For 19 crystals of space group Pm, the volume per atom, density and formation energy were calculated with PBEsol using VASP, and the results are collected below. Such calculations leave open whether all of these crystals can be made. Several are so far only on paper.

```
crystal,volume per atom (Å³),density (g/cm³),formation energy (eV/atom)
AlGaIn2O6,11.45,6.13,-1.953
CoPt5Si2Ge,14.07,15.25,-0.546
NiAuPd2Si4,14.46,8.34,-0.413
Si7Ge3SnC5,13.63,4.52,0.390
PdPtTe2Se2,21.64,9.14,-0.380
Mg2Zn5CdO8,12.34,5.18,-1.713
CeBrCl2,26.38,4.58,-2.171
Co2NiPdGe4,13.57,8.77,-0.371
Zn3Au3GeSn,17.63,11.52,-0.079
Ga3In3As4P2,24.45,5.18,-0.243
ZrTi3O8,17.52,2.87,-3.163
Ni3PdPt2Si2,12.46,12.14,-0.525
Ta2NbPC2,13.63,10.35,-0.247
Al3GaPN3,12.69,3.66,-0.884
Ti3PtGe4,15.85,8.24,-0.528
Nb3Pd4WSi4,14.66,9.45,-0.646
LaLuSc2O6,12.73,6.52,-3.501
TaNbW2Te8,25.17,9.14,-0.263
TiSi5SnC5,13.49,3.76,0.099
```

Of all entries, Si7Ge3SnC5 has the highest formation energy, at 0.390 eV/atom, and LaLuSc2O6 the lowest formation energy, at −3.501 eV/atom. The values of formation energy scatter without a clear dependence on density. Si7Ge3SnC5 and CeBrCl2 nearly match in density (4.52 g/cm³, 4.58 g/cm³) but not in formation energy (0.390 eV/atom, −2.171 eV/atom).